Here we look at 10 films with (010) faces. For each one, LDA calculations in GPAW 26.7.0 gave the work function and density of states near the Fermi level shown in the table. All structures had first been relaxed with a separate method, PBEsol.

| crystal | crystal structure | film | work function (eV) | DOS within 0.2 eV of the Fermi level (states/eV per atom) |
|---|---|---|---|---|
| TiMo(010) | Cmmm | 11.6 Å | 4.843 | 1.17 |
| Nb2WMo(010) | Cmmm | 4.5 Å | 4.789 | 1.06 |
| HfTa3(010) | Cmmm | 7.1 Å | 4.776 | 1.57 |
| TiSi2(010) | Fddd | 8.2 Å | 4.713 | 0.53 |
| TaNbB2(010) | Amm2 | 9.8 Å | 4.340 | 0.51 |
| Fe3Co(010) | Cmmm | 4.0 Å | 4.140 | 1.03 |
| TiSi(010) | – | 8 Å, Ti at the surface | 3.833 | 0.87 |
| Li2Ga(010) | Cmcm | 18.7 Å | 3.692 | 0.35 |
| HfTi3N4(010) | C2/m | 7.6 Å | 3.503 | 0.55 |
| CaSn(010) | Cmcm | 5.7 Å | 2.736 | 0.44 |

Start with the extremes: the work function is largest for TiMo(010), at 4.843 eV, and smallest for CaSn(010), at 2.736 eV. Crystals with a higher density of states near the Fermi level mostly have a larger work function as well.

TiSi2(010) and Fe3Co(010) break the rule: Fe3Co(010) has a higher density of states near the Fermi level (1.03 states/eV per atom against 0.53 states/eV per atom) and still a smaller work function (4.140 eV against 4.713 eV). TiSi(010) and TaNbB2(010) also break the trend. Of the two, TiSi(010) has the higher density of states near the Fermi level, 0.87 states/eV per atom compared with 0.51 states/eV per atom, yet its work function, 3.833 eV, is smaller than that of TaNbB2(010), 4.340 eV.